# Poisson's ratio, volume per atom, Debye temperature and shear modulus of crystals of space group P-6m2

This entry covers 7 crystals of space group P-6m2. Their Poisson's ratio, volume per atom, Debye temperature and shear modulus were calculated with PET-OMat-S, using UPET 0.3.1.

```
crystal      Poisson's ratio  volume per atom (Å³)  elastic Debye temperature (K)  shear modulus (GPa)
CrFeC2                0.3402                   9.5                          618.4                88.54
FeNiIr2               0.3136                  12.8                          389.2               120.94
TiMn6Al3As3           0.2175                  14.0                          521.6                90.89
RuMo3Si4              0.2980                  14.5                          497.6                95.71
GaIn5N6               0.3113                  14.8                          384.8                54.83
TiAgPt2               0.3661                  16.2                          226.5                40.83
In2AgAuPd2            0.4387                  18.3                          138.2                13.05
```

In2AgAuPd2 has the largest volume per atom in the table, at 18.3 Å³. CrFeC2 has the smallest, at 9.5 Å³. The Debye temperature tends to fall as the volume per atom rises. Some crystals do not follow this. TiMn6Al3As3 and FeNiIr2 do not fit the tendency. The volume per atom is 14.0 Å³ for TiMn6Al3As3 and 12.8 Å³ for FeNiIr2. The Debye temperature is 521.6 K for TiMn6Al3As3 and 389.2 K for FeNiIr2, so the Debye temperature of TiMn6Al3As3 is higher.